Below are calculated band gap and electron affinity for 7 films with (0001) faces. Method: PBE, program: VASP.

| crystal | crystal structure | film | band gap (eV) | electron affinity (eV) |
|---|---|---|---|---|
| TiNiO3(0001) | R-3 | 9.2 Å | 0.50 | 4.8 |
| Ge(0001) | P6_3/mmc | 6.6 Å, H-capped | 0.55 | 4.1 |
| Lu2O3(0001) | P-3m1 | 5.8 Å | 3.61 | 3.0 |
| AlN(0001) | P6_3/mmc | 10.4 Å | 3.28 | 2.1 |
| MgTiO3(0001) | R-3 | 9.4 Å | 2.25 | 2.0 |
| CaMg2Bi2(0001) | P-3m1 | 22.8 Å | 0.46 | 3.3 |
| MgSiO3(0001) | R-3 | 13.7 Å | 4.05 | 1.1 |

The largest electron affinity belongs to TiNiO3(0001) (4.8 eV), the smallest to MgSiO3(0001) (1.1 eV). Crystals with a larger electron affinity mostly have a smaller band gap, though not in every case. Compare Lu2O3(0001) and MgTiO3(0001): Lu2O3(0001) has an electron affinity of 3.0 eV and MgTiO3(0001) one of 2.0 eV, so Lu2O3(0001) has the larger electron affinity. Its band gap is larger, though: 3.61 eV for Lu2O3(0001), 2.25 eV for MgTiO3(0001). The 3 crystals that contain magnesium have a mean electron affinity of 2.1 eV, the others one of 3.5 eV.